Here 8 crystals that contain niobium appear with their mean nearest-neighbour distance, density of states near the Fermi level and Fermi velocity, each computed with r2SCAN using VASP.

| crystal | mean nearest-neighbour distance (Å) | DOS within 0.2 eV of the Fermi level (states/eV per atom) | mean Fermi velocity (×10⁵ m/s) |
|---|---|---|---|
| NbIr3 (Cu3Au type) | 2.7607 | 0.35 | 6.5 |
| NbAl3 (Cmmm) | 2.7267 | 0.47 | 5.6 |
| NbAlCo2 (P4/mmm) | 2.5000 | 0.67 | 4.2 |
| TiNb2C (R-3m) | 2.3897 | 0.88 | 3.4 |
| HfNbC2 (P-6m2) | 2.2616 | 0.50 | 4.4 |
| ZrNbCN (R3m) | 2.2490 | 0.33 | 6.7 |
| NbVC2 (P4/mmm) | 2.1739 | 0.52 | 5.1 |
| NbGaO2 (R-3m) | 2.1283 | 0.36 | 5.6 |

Sorting by the mean nearest-neighbour distance leaves the density of states near the Fermi level without any clear pattern.